The table lists lattice parameter a and transverse speed of sound for 16 crystals with the spinel structure, calculated with MACE-MPA-0 in MACE.

\begin{tabular}{lrr}
\hline
crystal & a (Å) & transverse speed of sound (km/s) \\
\hline
MgCo2O4 & 8.24 & 3.56 \\
TiNi2O4 & 8.43 & 3.80 \\
Ti2CoO4 & 8.52 & 3.16 \\
MnGa2O4 & 8.59 & 3.23 \\
Mg2ZrO4 & 8.72 & 3.60 \\
Zn2SnO4 & 8.75 & 2.80 \\
FeCo2S4 & 9.29 & 3.58 \\
ZnCo2Se4 & 10.23 & 2.48 \\
V2HgS4 & 10.41 & 2.30 \\
V2ZnSe4 & 10.64 & 1.97 \\
Co2CuTe4 & 10.75 & 2.03 \\
MgCr2Se4 & 10.78 & 2.03 \\
Lu2ZnS4 & 10.83 & 2.30 \\
Ni2CuTe4 & 10.86 & 1.74 \\
CuRh2Te4 & 11.07 & 1.69 \\
La2CdS4 & 11.79 & 1.94 \\
\hline
\end{tabular}

A higher transverse speed of sound is mostly accompanied by a smaller lattice parameter a. FeCo2S4 and Ti2CoO4 deviate from this tendency. FeCo2S4 has the higher transverse speed of sound of the two (3.58 km/s against 3.16 km/s), yet its lattice parameter a is larger than that of Ti2CoO4 (9.29 Å against 8.52 Å). Transverse speed of sound ranges from 1.69 km/s for CuRh2Te4 to 3.80 km/s for TiNi2O4.